This table gathers calculated values of shear modulus, longitudinal speed of sound and elastic constant C33 for 14 crystals that contain tin. The calculations used SevenNet-l3i5 and were run in SevenNet.

```
crystal     structure  shear modulus (GPa)  longitudinal speed of sound (km/s)  C33 (GPa)
CaZrAu2Sn2        R3m                 19.5                               3.291      73.10
Ge2SnTeSe2      P-3m1                 29.5                               3.924      76.24
SiSn             P3m1                 21.9                               4.408      96.21
RbLaSn2S6      P4/mmm                 22.7                               4.479     119.67
Ti2SnPbO6         R-3                 30.8                               4.691     120.78
Si5Ge6Sn         P3m1                 29.8                               5.104     121.36
CoCu5Sn6          R-3                 18.6                               3.608     122.23
MnAlSn         P4/nmm                 41.1                               4.301     161.16
Ni3Sn2Sb       P6/mmm                 29.6                               4.219     164.59
ZnCdSn2O4      P4/mmm                 28.9                               4.927     193.71
CdCu2SnO4       P-3m1                 22.0                               4.620     226.69
Sr2SnPbO6      P4/mmm                 52.5                               5.328     234.46
TiSnC2           R-3m                121.9                               7.590     400.40
Si7SnC8          P3m1                116.1                               9.676     422.25
```

At the two ends of the elastic constant C33 range sit Si7SnC8, with 422.25 GPa, and CaZrAu2Sn2, with 73.10 GPa. Crystals with a higher longitudinal speed of sound tend to have a higher elastic constant C33 as well. An exception appears for SiSn and CoCu5Sn6, where SiSn has the higher longitudinal speed of sound (4.408 km/s against 3.608 km/s) but a lower elastic constant C33 (96.21 GPa against 122.23 GPa). Ti2SnPbO6 and Ni3Sn2Sb do not follow the tendency either, since Ti2SnPbO6 has the higher longitudinal speed of sound (4.691 km/s vs. 4.219 km/s) while its elastic constant C33 is lower than that of Ni3Sn2Sb (120.78 GPa vs. 164.59 GPa).